### Density of states near the Fermi level and maximum atomic spin moment of selected point defects in crystals that contain oxygen

For 11 point defects in crystals that contain oxygen, the density of states near the Fermi level and maximum atomic spin moment given below were computed with GPAW 26.7.0 at the PBEsol level.

| crystal | crystal structure | defect | DOS within 0.4 eV of the Fermi level (states/eV per atom) | max. spin moment of an atom (μB) |
|---|---|---|---|---|
| AlFe2O4 | spinel | Ti-doped, cell of 28 atoms | 0.4 | 3.712 |
| VBO3 | R-3c | Ti-doped, cell of 40 atoms | 0.4 | 1.925 |
| MnO2 | rutile | Mn vacancy, cell of 23 atoms | 0.5 | 2.226 |
| NbVO4 | P-42_1m | N interstitial, cell of 25 atoms | 0.4 | 1.498 |
| HfTi2WO8 | Cmm2 | Hf-on-Ti antisite (site 1 of 2), cell of 24 atoms | 0.4 | 0.591 |
| VO2 | P4_2/mnm | 12.5% Co | 0.5 | 0.860 |
| Hf2NbVO8 | Cmm2 | Nb-on-Hf antisite (site 1 of 2), cell of 24 atoms | 0.3 | 1.839 |
| Ba2NbFeO6 | P4/mmm | Ar interstitial, cell of 31 atoms | 0.2 | 3.259 |
| CoPtO2 | R-3m | Ag-doped, cell of 28 atoms | 0.4 | 0.462 |
| TiIrO4 | P-42_1m | Cr-doped, cell of 24 atoms | 0.4 | 1.919 |
| HfTiV2O8 | Pm | 12.5% Cl | 0.2 | 1.583 |

Among the crystals considered, Ti-doped AlFe2O4 has the largest maximum atomic spin moment (3.712 μB), while Ag-doped CoPtO2 has the smallest (0.462 μB). Within this table, no clear relation between the maximum atomic spin moment and the density of states near the Fermi level is apparent.